Crystals that contain oxygen: volume per atom, band gap and density

We ran PBEsol calculations in VASP for 11 crystals that contain oxygen. The table shows the resulting volume per atom, band gap and density.

```
crystal     structure  volume per atom (Å³)  band gap (eV)  density (g/cm³)
LuPb2AsO6      P4/mmm                13.370           0.00             9.44
Hf6O            P-31m                18.848           0.00            13.68
BaReO3       P6_3/mmc                14.891           0.00             8.29
SrPtTeO6         P312                14.195           2.22             6.58
Pd2PbO3          Cmmm                14.560           0.00             8.90
NaAl3Ag2O6       C2/m                10.177           1.32             5.65
Pt2SiO4        spinel                11.295           0.00            10.13
BiPO4          P2_1/c                12.286           3.82             6.85
Li2Si2O5         Ccc2                11.408           5.18             2.43
Ta3CuO8          Pmmn                12.989           0.39             7.82
TiO2             I4/m                11.797           1.55             3.75
```

Compare the density and band gap columns. Mostly, where the density is higher, the band gap is smaller. Take BiPO4 and NaAl3Ag2O6. The density of BiPO4 is higher (6.85 g/cm³ vs. 5.65 g/cm³), but its band gap is larger (3.82 eV vs. 1.32 eV). This goes against the trend.